## Calculated electron affinity, ionisation energy and minimum direct gap of films that contain fluorine

Using GPAW at the HSE06@PBE level, the electron affinity, ionisation energy and minimum direct gap were obtained for 8 films that contain fluorine. They are listed below. Structural relaxation had been carried out beforehand with PBEsol.

```
crystal          crystal structure    film  electron affinity (eV)  ionisation energy (eV)  minimum direct gap (eV)
CsBiF6(11-20)                  R-3   8.0 Å                     6.0                    11.5                      5.6
LiF(001)                 rock salt  10.0 Å                     0.7                     9.4                      8.8
CsBrF6(11-20)                  R-3   4.0 Å                     4.0                     9.0                      5.0
CaHfO2F2(11-20)                R3m   3.7 Å                     1.3                     7.1                      5.8
SrBrF(100)                  P4/nmm   8.4 Å                     1.4                     6.8                      5.4
SnF2(001)                 P4_12_12  10.3 Å                     2.3                     6.2                      3.9
BaIF(100)                   P4/nmm   9.2 Å                     1.3                     5.8                      4.6
NaTlF2(11-20)                 R-3m   5.2 Å                     2.2                     5.8                      3.6
```

The largest minimum direct gap belongs to LiF(001) (8.8 eV) and the smallest to NaTlF2(11-20) (3.6 eV). The ionisation energy and the minimum direct gap tend to rise together. The tendency does not hold for CsBiF6(11-20) and LiF(001). Although CsBiF6(11-20) has the higher ionisation energy of the two (11.5 eV, 9.4 eV), its minimum direct gap of 5.6 eV is smaller than the 8.8 eV of LiF(001).